**Formation energy, lattice parameter a and density calculated for crystals of space group Im-3m that contain tungsten**

Below are the calculated formation energy, lattice parameter a and density of 8 crystals of space group Im-3m that contain tungsten. All values come from r2SCAN calculations in the unnamed plane-wave code.

```
crystal   formation energy (eV/atom)  a (Å)  density (g/cm³)
Li3W4O12                     −2.2519   7.69            6.937
Na3W4O12                     −2.3220   7.71            7.223
W3MoO12                      −2.1889   7.59            6.377
Au3W5                         0.7077   6.40           19.168
Au7W                          0.4348   6.52           18.756
V3W5                         −0.0891   6.19           15.012
WMo3O12                      −2.0314   7.58            5.055
W3Mo5                        −0.0014   6.31           13.601
```

- The density ranges from 5.055 g/cm³ for WMo3O12 to 19.168 g/cm³ for Au3W5.
- In general, the density is higher where the formation energy is higher.
- WMo3O12 and Na3W4O12 run against this tendency. The formation energy is −2.0314 eV/atom for WMo3O12 and −2.3220 eV/atom for Na3W4O12, but the density of WMo3O12, 5.055 g/cm³, is lower than that of Na3W4O12, 7.223 g/cm³.
- A mean density of 6.398 g/cm³ is found for the 4 crystals that contain oxygen, against 16.634 g/cm³ for the remaining ones.